## Calculated minimum direct gaps for crystals that contain tellurium

Calculations with r2SCAN+rVV10 in VASP give the minimum direct gaps shown here. The set holds 11 crystals that contain tellurium. The geometry was not relaxed here. That step used PBE+D3(BJ) beforehand. The calculations do not give the mean atomic mass. It follows directly from the formula.

```
crystal,structure,minimum direct gap (eV),mean atomic mass (u)
W4Te3Se5,P3m1,1.069,126.1
Sb2Te3,Pnma,0.606,125.3
ScSbTe3,R3m,0.583,109.9
BiSbTeSe2,P2/m,0.516,123.3
In4TeSe2S,P3m1,0.691,97.1
Bi3SbTe6,Cm,0.336,151.4
In2Sb2Te3Se3,Cm,0.428,109.3
BiSbTe3,P2_1/m,0.258,142.7
Bi2TeSeO,R3m,1.328,128.1
SbAsTe2Se,R3m,0.309,106.2
Bi2Sb2Te5S,Pm,0.483,133.2
```

No clear link between minimum direct gap and mean atomic mass appears here. Bi2TeSeO has the largest minimum direct gap in the table, at 1.328 eV. BiSbTe3 has the smallest minimum direct gap, at 0.258 eV. Split the table in two. The 8 crystals that contain antimony average 0.440 eV in minimum direct gap, the others 1.029 eV.